**Films with (11-20) faces, with calculated ionisation energy and band gap**

This page collects calculated values of ionisation energy and band gap for 11 films with (11-20) faces. All calculations were carried out in VASP with rev-vdW-DF2. All calculations start from structures relaxed with PBEsol.

| crystal | crystal structure | film | ionisation energy (eV) | band gap (eV) |
|---|---|---|---|---|
| Si2GeC(11-20) | P3m1 | 7.0 Å | 4.883 | 0.32 |
| Si3Ge(11-20) | R3m | 7.8 Å, H-capped | 4.848 | 1.21 |
| ScAlInN3(11-20) | P3m1 | 9.4 Å | 4.447 | 0.40 |
| MgPbO3(11-20) | R3c | 10.8 Å | 7.174 | 0.85 |
| Al4C3(11-20) | R-3m | 8.3 Å | 4.965 | 0.97 |
| NbCuO3(11-20) | R-3c | 10.3 Å | 5.845 | 0.92 |
| SnPbSeS(11-20) | R3m | 6.3 Å | 4.441 | 0.30 |
| ScInSe3(11-20) | P6_3/mmc | 8.6 Å | 5.396 | 0.99 |
| KYF4(11-20) | R-3m | 4.0 Å | 8.045 | 6.24 |
| AlInO3(11-20) | R3c | 10.3 Å | 6.857 | 1.85 |
| SnGeSiC(11-20) | P3m1 | 7.4 Å | 4.721 | 0.25 |

Of all entries, KYF4(11-20) shows the highest ionisation energy (8.045 eV). At the other end stands SnPbSeS(11-20), with 4.441 eV. There is a general tendency for the ionisation energy to increase along with the band gap, with some departures from it. The trend does not hold for Si3Ge(11-20) and MgPbO3(11-20). Although the band gap of Si3Ge(11-20) is larger (1.21 eV compared with 0.85 eV), its ionisation energy of 4.848 eV is lower than the 7.174 eV of MgPbO3(11-20). The 3 crystals that contain oxygen have a mean ionisation energy of 6.625 eV, compared with 5.218 eV for the others.